CP2K was used with LDA to calculate the net spin moments per atom of 8 crystals that contain oxygen. The table gives the results. The structures used here come from an earlier relaxation with PBE. The mean atomic mass is not a calculated result. It follows from the formula.

```
crystal    structure  net moment per atom (μB)  mean atomic mass (u)
ScMn2SbO6         R3                      1.00                    37
BiFeO3          P4mm                      1.00                    63
MgMn4O8        F-43m                      0.79                    29
TiMn3O6           R3                      0.30                    31
Ti3VO8         P-4m2                      0.08                    27
Ni2O3           R-3c                      0.00                    33
AlFeO3           R-3                      0.00                    26
Mg3CuO4         P2/m                      0.00                    25
```

The mean net spin moment per atom is 0.70 μB for the 3 crystals that contain manganese. It is 0.22 μB for the remaining ones. The net spin moment per atom tends to follow the mean atomic mass. It is mostly larger where the mean atomic mass is higher. Ni2O3 is an exception. Its mean atomic mass is higher than that of MgMn4O8, 33 u against 29 u. Yet its net spin moment per atom is smaller, 0.00 μB against 0.79 μB.